Computed minimum optical phonon frequency, Young's modulus and band gap for a set of crystals of space group P-4m2

For 11 crystals of space group P-4m2, the minimum optical phonon frequency, Young's modulus and band gap were calculated with r2SCAN in VASP. The results follow.

```
crystal	min. optical phonon at Γ (cm⁻¹)	Young's modulus (GPa)	band gap (eV)
CdHgS2	31	43.4	0.607
Si7Sn	84	147.1	0.457
Si3Sn	110	127.6	0.373
In3AgP2Te2	26	55.5	0.297
In3CuP2Te2	50	70.9	0.277
Ge3Sn	68	102.2	0.000
GaBSb2	78	121.9	0.000
In3AuP2Te2	13	58.7	0.000
GaTlSb2	11	56.3	0.000
InCuSe2	39	61.1	0.000
Si3C	205	232.5	0.000
```

Where the minimum optical phonon frequency is higher, the Young's modulus is mostly higher too. An exception is CdHgS2. With a higher minimum optical phonon frequency than In3AuP2Te2 (31 cm⁻¹ and 13 cm⁻¹), it has the lower Young's modulus (43.4 GPa and 58.7 GPa).

Calculations of this kind do not show whether all of these crystals can be made. Some exist only on paper.